Maximum shift of a host atom and outward shift of the neighbours of germanium vacancies in crystals that contain germanium

Below are maximum shift of a host atom and outward shift of the neighbours of 8 germanium vacancies in crystals that contain germanium. None of the values is measured. They were computed in CP2K with LDA.

\begin{tabular}{lrrrr}
\hline
crystal & crystal structure & defect & max. shift of a host atom (Å) & mean outward shift of neighbours (Å) \\
\hline
Ge9Sn & R3m & Ge vacancy (site 2 of 9), cell of 29 atoms & 2.0 & -0.52 \\
Ge7Sn & Pmn2\_1 & Ge vacancy (site 1 of 7), cell of 31 atoms & 1.7 & -0.46 \\
SiGe & Imm2 & Ge vacancy (next to 2 Ge and 2 Si), cell of 29 atoms & 0.5 & -0.31 \\
Si3Ge5 & Pmm2 & Ge vacancy (site 2 of 4), +0.75\% biaxial strain in the (100) plane, cell of 31 atoms & 0.4 & -0.25 \\
SiGe3 & C2/m & Ge vacancy (site 2 of 6), cell of 31 atoms & 0.3 & -0.27 \\
Ge2As2Te5 & P-3m1 & Ge vacancy, cell of 35 atoms & 0.3 & -0.02 \\
ZnGeP2 & I-42d & Ge vacancy, cell of 31 atoms & 0.2 & -0.21 \\
GeBi2Te4 & R3m & Ge vacancy, cell of 27 atoms & 0.2 & -0.01 \\
\hline
\end{tabular}

The trend is negative. A larger outward shift of the neighbours usually comes with a smaller maximum shift of a host atom. The trend fails for the Ge vacancy in Si3Ge5 and the Ge vacancy in SiGe3. By outward shift of the neighbours, the Ge vacancy in Si3Ge5 is ahead: −0.25 Å against −0.27 Å. By maximum shift of a host atom, the result is larger for the Ge vacancy in Si3Ge5: 0.4 Å against 0.3 Å. The outward shift of the neighbours spans from −0.52 Å for the Ge vacancy in Ge9Sn to −0.01 Å for the Ge vacancy in GeBi2Te4.